**Crystals that contain zinc: band gaps**

Here are band gaps for 9 crystals that contain zinc. The calculations used PBE0 and were carried out in VASP. Before these calculations, all structures had been relaxed with PBEsol. The mean atomic mass is derived from the formula, not from the calculations.

```
crystal        structure  band gap (eV)  mean atomic mass (u)
Zn5TeSeS3           Imm2            2.9                    63
TiZnO3               R3c            5.2                    32
ZnCdSe2            P-4m2            2.6                    84
Zn3CdSiSnO8          R3m            3.6                    42
MgZnSe2            Fd-3m            2.0                    62
ZnCdW2O8              P2            5.0                    56
ZnS          zinc blende            4.2                    49
MgZnCd2S4             Cm            3.5                    55
ZnS               P6_3mc            4.2                    49
```

- Where the mean atomic mass is higher, the band gap is usually smaller.
- ZnCdW2O8 and Zn3CdSiSnO8 run against this tendency. The mean atomic mass of ZnCdW2O8 is higher, at 56 u against 42 u. Yet its band gap is larger, at 5.0 eV against 3.6 eV.
- ZnCdW2O8 and MgZnCd2S4 share almost the same mean atomic mass: 56 u against 55 u. Their band gap differs clearly: 5.0 eV against 3.5 eV.

The data do not establish that all of these crystals can be made. A number of them have only been calculated.